**Minimum optical phonon frequency, bulk modulus, transverse speed of sound and estimated Vickers hardness across crystals of four elements**

This table covers 7 crystals of four elements. It shows minimum optical phonon frequency, bulk modulus, transverse speed of sound and estimated Vickers hardness. These were computed with PET-OMat-S, using UPET.

```
crystal       structure  min. optical phonon at Γ (cm⁻¹)  bulk modulus (GPa)  transverse speed of sound (km/s)  estimated Vickers hardness (GPa)
In4B4Sb5As3        Pmm2                               21                58.7                             1.786                                 3
Al2In3Sb2As3        R3m                               28                46.9                             2.264                                 4
Ga4InSb4P           R3m                               29                44.8                             2.211                                 4
AlGa2In2As5       I-4m2                               46                55.6                             2.518                                 5
Al2GaSbAs2        I-4m2                               65                57.0                             2.812                                 5
Al4Sb2AsP            P1                               53                59.5                             3.082                                 5
AlIn7AsN7            Pm                               42               106.6                             2.687                                 7
```

Sort the crystals by transverse speed of sound. The minimum optical phonon frequency then mostly rises along the list. So a higher transverse speed of sound tends to go with a higher minimum optical phonon frequency. Compare Al2In3Sb2As3 with Ga4InSb4P. Al2In3Sb2As3 has the higher transverse speed of sound: 2.264 km/s against 2.211 km/s. Its minimum optical phonon frequency is lower, though: 28 cm⁻¹ against 29 cm⁻¹. The highest transverse speed of sound in the table belongs to Al4Sb2AsP. The lowest belongs to In4B4Sb5As3.